# Density, density of states near the Fermi level and volume per atom of crystals that contain tantalum: calculated values

Listed below are 10 crystals that contain tantalum together with their density, density of states near the Fermi level and volume per atom. These quantities were computed with PBEsol, and the calculations were run in GPAW.

```
crystal     structure  density (g/cm³)  DOS within 0.2 eV of the Fermi level (states/eV per atom)  volume per atom (Å³)
Li2TaNbSe6       P4/m             5.67                                                      0.262                 22.29
ScTaGe2Te2       P4mm             8.60                                                      0.274                 20.15
Ta2NbMoP4        P3m1             9.22                                                      0.316                 15.18
TaInSe2         P-6m2             8.21                                                      0.380                 22.93
TaNbN2         P4/mmm            11.98                                                      0.395                 10.46
TaSi            I-4m2            10.53                                                      0.514                 16.49
TaNbIr2        P4/mmm            17.55                                                      0.773                 15.57
TaCo6W          P-6m2            13.09                                                      0.954                 11.39
ScTaFe           Fmmm             9.48                                                      1.085                 16.45
Ta6ZnNi          Pm-3            15.33                                                      1.385                 16.38
```

Of all the entries, TaNbIr2 shows the highest density (17.55 g/cm³), while Li2TaNbSe6 shows the lowest density (5.67 g/cm³). A higher density is, for the most part, accompanied by a higher density of states near the Fermi level. TaNbN2 and ScTaFe do not follow the tendency. The density is 11.98 g/cm³ for TaNbN2 and 9.48 g/cm³ for ScTaFe, so higher for TaNbN2, while the density of states near the Fermi level of TaNbN2 (0.395 states/eV per atom) is lower than that of ScTaFe (1.085 states/eV per atom).